# Computed band gap, effective hole mass and maximum atomic spin moment for a set of crystals of four elements

For 6 crystals of four elements, the table reports band gap, effective hole mass and maximum atomic spin moment as obtained from calculations with r2SCAN. These calculations were carried out in the unnamed code. The crystal structures were relaxed beforehand with PBEsol. Unlike the other columns, the mean atomic mass comes from the formula alone.

| crystal | band gap (eV) | hole mass (mₑ) | mean atomic mass (u) | max. spin moment of an atom (μB) |
|---|---|---|---|---|
| MgMnSeS (R3m) | 1.0 | 0.607 | 48 | 4.4 |
| MnCd2SiO6 (Fm-3m) | 0.9 | 1.305 | 40 | 2.4 |
| Li2FeCoO4 (C2/m) | 0.6 | 1.625 | 24 | 3.9 |
| Sr2MnGeO6 (P-3m1) | 2.4 | 1.635 | 40 | 2.5 |
| RbZr2FeO6 (Amm2) | 1.4 | 1.846 | 42 | 3.7 |
| GdAl2GaO6 (Cm) | 3.6 | 1.899 | 38 | 6.8 |

Across the table, the effective hole mass is largest for GdAl2GaO6 and smallest for MgMnSeS. The two values are 1.899 mₑ and 0.607 mₑ. In most cases, a larger band gap goes with a larger effective hole mass. One exception concerns MgMnSeS and Li2FeCoO4. Of the two, MgMnSeS has the larger band gap, at 1.0 eV compared with 0.6 eV. Its effective hole mass of 0.607 mₑ is nevertheless smaller than the 1.625 mₑ found for Li2FeCoO4. The mean effective hole mass is 1.182 mₑ over the 3 crystals that contain manganese. Over all other crystals it is 1.790 mₑ.